# Computed density and volume per atom for crystals that contain silver

For 8 crystals that contain silver, we calculated the density and volume per atom with PBE+D3(BJ), using VASP 6.6.1, and the results are collected in the table below. The column for mean atomic mass is derived from each formula and does not depend on the calculations.

```
crystal            density (g/cm³)  mean atomic mass (u)  volume per atom (Å³)
GaAgCl4 (C2/m)               3.843                 53.23                23.002
AgBiAsCl (R3m)               7.266                106.81                24.408
AgBiSe2 (P3m1)               6.401                118.70                30.792
GaAgH4O4 (P2/m)              4.452                 24.56                 9.161
AgSO3F (C2/m)                3.902                 34.49                14.677
Al2Ag2Se3S (P3m1)            4.729                 67.33                23.646
CdAg2Pb (F-43m)             10.493                133.84                21.180
AgSbO2 (P4mm)                7.401                 65.41                14.675
```

The largest volume per atom in the table belongs to AgBiSe2 (30.792 Å³), and the smallest belongs to GaAgH4O4 (9.161 Å³). The mean atomic mass and the volume per atom largely move together, so a higher mean atomic mass mostly comes with a larger volume per atom. The trend does not hold for CdAg2Pb and AgBiAsCl. Although the mean atomic mass of CdAg2Pb, 133.84 u, is higher than that of AgBiAsCl, 106.81 u, its volume per atom is smaller, at 21.180 Å³ against 24.408 Å³. Averaged over the 3 crystals that contain oxygen, the volume per atom is 12.838 Å³, compared with 24.606 Å³ for the remaining ones.